The values in this table come from PBEsol calculations in Quantum ESPRESSO and cover the formation energy and net spin moment per atom of 11 crystals of space group Cmmm.

```
crystal        formation energy (eV/atom)  net moment per atom (μB)
Fe4Co5Pt                           0.0653                       2.0
MnFe3                              0.0370                       1.8
Mn4Zn5Ni                           0.0504                       1.1
CoNi3                              0.0067                       0.9
NbFeO4                            -2.0839                       0.8
MnNi2Pt3Ru2                        0.0275                       0.3
Ba2CoCu2SeSO2                     -1.3307                       0.2
TiRuO4                            -2.0416                       0.2
La4NiCuO8                         -2.6938                       0.1
NbVSe2O2                          -1.4863                       0.0
FeAgF4                            -1.7189                       0.0
```

Of all entries, Fe4Co5Pt reaches the highest formation energy (0.0653 eV/atom), while La4NiCuO8 shows the lowest (-2.6938 eV/atom). A higher formation energy tends to go with a larger net spin moment per atom in this table. The tendency does not hold between NbVSe2O2 and NbFeO4: the formation energy is -1.4863 eV/atom for NbVSe2O2 and -2.0839 eV/atom for NbFeO4, but the net spin moment per atom is 0.0 μB for NbVSe2O2 and 0.8 μB for NbFeO4, so NbVSe2O2 has the smaller net spin moment per atom. Averaged over the 5 crystals that contain oxygen, the formation energy is -1.9273 eV/atom, compared with -0.2553 eV/atom for the rest.